**Table of mean nearest-neighbour distance and density for crystals that contain oxygen**

For 18 crystals that contain oxygen, the mean nearest-neighbour distance and density given below were calculated with PET-OMAD-S+D3(BJ) using UPET. The mean atomic mass follows directly from the composition and is not a result of the calculations.

```
crystal            mean nearest-neighbour distance (Å)  density (g/cm³)  mean atomic mass (u)
WMo3O8 (P-6m2)                                  2.0193            7.413                    50
SrLaGaO4 (I4mm)                                 2.0808            6.558                    51
ZrHf3O8 (Amm2)                                  2.0542            9.751                    63
NaInW2O8 (P2)                                   1.8978            7.336                    53
ZrSi3O8 (P-4m2)                                 1.6419            2.115                    25
ZrSnPb2O6 (Amm2)                                2.1271            8.697                    72
Ta2ZnO6 (C2)                                    1.8807            8.011                    58
LaAlO3 (Imma)                                   2.0128            6.612                    43
ZrTiO4 (I4_1md)                                 1.9554            4.965                    34
ZnO (zinc blende)                               1.9595            5.833                    41
TiSnO4 (Cmmm)                                   1.9685            5.752                    38
ZrHf2TiO8 (Amm2)                                1.9919            8.268                    52
Cu2O (Pn-3m)                                    1.8126            6.479                    48
GeSnO4 (Cmmm)                                   1.9194            6.645                    43
KLaTi2O6 (Amm2)                                 2.0515            5.263                    37
BaSn2PbO6 (Amm2)                                2.1526            8.264                    68
CrO3 (Ama2)                                     1.6102            3.017                    25
Sc3InO6 (Pm)                                    2.0377            4.711                    35
```

A higher mean atomic mass tends to go with a higher density. SrLaGaO4 departs from this: its mean atomic mass is higher than that of GeSnO4 (51 u against 43 u), yet its density is lower (6.558 g/cm³ against 6.645 g/cm³). The tendency likewise fails for Ta2ZnO6 and ZrHf2TiO8, since Ta2ZnO6 combines the higher mean atomic mass, 58 u against 52 u, with a lower density, 8.011 g/cm³ against 8.268 g/cm³. More room per atom, 12.05 Å³ in Ta2ZnO6 against 10.44 Å³ in ZrHf2TiO8, accounts for the lower density of Ta2ZnO6, despite its heavier atoms.